The table below lists the mean nearest-neighbour distance, formation energy and density of 12 crystals of two elements, as calculated with r2SCAN in VASP 6.6.1. No calculation is needed for the mean atomic mass, since it follows from the formula alone.

```
crystal   structure  mean nearest-neighbour distance (Å)  formation energy (eV/atom)  mean atomic mass (u)  density (g/cm³)
ZrHf           R-3m                                3.182                      0.0806                 134.9            9.816
HfTa3         P-6m2                                2.952                      0.3056                 180.3           15.551
Ta7Nb         Im-3m                                2.868                      0.0108                 169.9           15.545
AlMo           P3m1                                2.751                      0.0648                  61.5            6.545
V3Pt     Cu3Au type                                2.695                     -0.2743                  87.0           10.435
TaRu           Imma                                2.686                     -0.2812                 141.0           14.686
Na2Se3       Cmc2_1                                2.661                     -0.7847                  56.6            3.815
RuGe      CsCl type                                2.610                     -0.2237                  86.8           10.534
CuAg         P2_1/m                                2.582                      0.0955                  85.7            9.845
BP        NiAs type                                2.175                      0.8668                  20.9            3.371
AlC        P6_3/mmc                                2.002                      0.3265                  19.5            2.855
SiN2           Pa-3                                1.614                     -0.6778                  18.7            4.255
```

In general, a larger mean nearest-neighbour distance goes along with a higher mean atomic mass in these crystals, with some exceptions. The comparison between ZrHf and Ta7Nb departs from this pattern, since ZrHf has the larger mean nearest-neighbour distance, 3.182 Å against 2.868 Å, while its mean atomic mass is lower, 134.9 u against 169.9 u.

Looking at the mean nearest-neighbour distance column, ZrHf stands at the top with 3.182 Å, whereas SiN2, at 1.614 Å, has the smallest mean nearest-neighbour distance of the table. Although the mean nearest-neighbour distance of TaRu (2.686 Å) is close to that of Na2Se3 (2.661 Å), their mean atomic mass differs clearly, at 141.0 u against 56.6 u.